### Volume per atom, density and formation energy of crystals of space group Cmcm

The volume per atom, density and formation energy of 9 crystals of space group Cmcm were calculated with PET-OMat-S in UPET 0.3.1 and are gathered in the table that follows. The column of mean atomic masses is derived from the formulas and is independent of the calculations.

| crystal | mean atomic mass (u) | volume per atom (Å³) | density (g/cm³) | formation energy (eV/atom) |
|---|---|---|---|---|
| CePt | 168 | 23.60 | 11.8 | −1.0795 |
| ZrGe2 | 79 | 18.53 | 7.1 | −0.6051 |
| ZrGeH3 | 33 | 10.39 | 5.3 | −0.2550 |
| NbB | 52 | 11.58 | 7.4 | −0.7625 |
| EuSi6 | 46 | 18.74 | 4.1 | −0.0988 |
| Na2PtAs2 | 78 | 22.91 | 5.7 | −0.4153 |
| BaSn | 128 | 40.80 | 5.2 | −0.7127 |
| Pb3Te2S | 151 | 32.78 | 7.7 | −0.4235 |
| MgAl2 | 26 | 18.33 | 2.4 | 0.0168 |

The mean atomic mass and the volume per atom move largely in step, and a larger volume per atom is found mostly among the crystals whose mean atomic mass is higher. Compare CePt with BaSn. The former has the higher mean atomic mass, 168 u against 128 u, but its volume per atom is smaller, 23.60 Å³ against 40.80 Å³. The largest volume per atom in the set belongs to BaSn (40.80 Å³), and the smallest belongs to ZrGeH3 (10.39 Å³).